**Density of states near the Fermi level and formation energy of crystals that contain silicon: calculated values**

Calculations with PBEsol in GPAW were made for 9 crystals that contain silicon, and the density of states near the Fermi level and formation energy obtained from them are listed below. The mean atomic mass was not a result of the calculations. It followed directly from the formula.

```
crystal        structure  DOS within 0.2 eV of the Fermi level (states/eV per atom)  formation energy (eV/atom)  mean atomic mass (u)
PtIrSi2           P2_1/m                                                       0.13                       −0.77                   111
Lu2Al2SiGe          Imm2                                                       0.19                       −0.49                    84
GaAu2Si2B          P-6m2                                                       0.23                        0.61                    88
PdPt2RuSi2Ge2         Pm                                                       0.30                       −0.59                   100
Si3Sn3C2            P3m1                                                       0.35                        0.23                    58
Zr3Ru2MoSi3         Amm2                                                       0.35                       −0.92                    73
MgSiSb2           P4/mmm                                                       0.52                        0.16                    74
NiPd2WSi2           P3m1                                                       0.64                       −0.28                    85
La2CuAgSi2         P-6m2                                                       0.65                       −0.57                    84
```

The formation energy ranged from −0.92 eV/atom for Zr3Ru2MoSi3 to 0.61 eV/atom for GaAu2Si2B. The values of the mean atomic mass were scattered without a clear pattern when set against the formation energy.